## Computed lattice parameter c and mean nearest-neighbour distance across crystals with the rutile structure

Below are the lattice parameter c and mean nearest-neighbour distance for 10 crystals with the rutile structure, calculated with CHGNet 0.3.0 as implemented in the chgnet package.

| crystal | c (Å) | mean nearest-neighbour distance (Å) |
|---|---|---|
| PdF2 | 3.6811 | 2.0339 |
| TiSe2 | 3.6498 | 2.5599 |
| PbO2 | 3.4280 | 2.2060 |
| Hf2N | 3.3022 | 2.2086 |
| Zr2N | 3.2864 | 2.2567 |
| MoO2 | 3.2306 | 2.0281 |
| NiF2 | 3.1139 | 2.0161 |
| MgF2 | 3.0823 | 2.0105 |
| Ti2N | 3.0496 | 2.0426 |
| MgH2 | 2.9794 | 1.9347 |

- As a rough rule in this table, the lattice parameter c is larger for crystals whose mean nearest-neighbour distance is larger, although not every pair follows it.
- The trend breaks for Zr2N relative to PdF2, where a larger mean nearest-neighbour distance (2.2567 Å rather than 2.0339 Å) comes with a lattice parameter c that is smaller, namely 3.2864 Å rather than 3.6811 Å.
- The same happens with Ti2N and MoO2, where Ti2N has a larger mean nearest-neighbour distance of 2.0426 Å against 2.0281 Å for MoO2 and still ends up with a smaller lattice parameter c, 3.0496 Å as opposed to 3.2306 Å.
- The mean nearest-neighbour distance is not monotonic through Ti2N 2.0426 Å, Zr2N 2.2567 Å, Hf2N 2.2086 Å, even though the crystals differ only by one element moving down its group.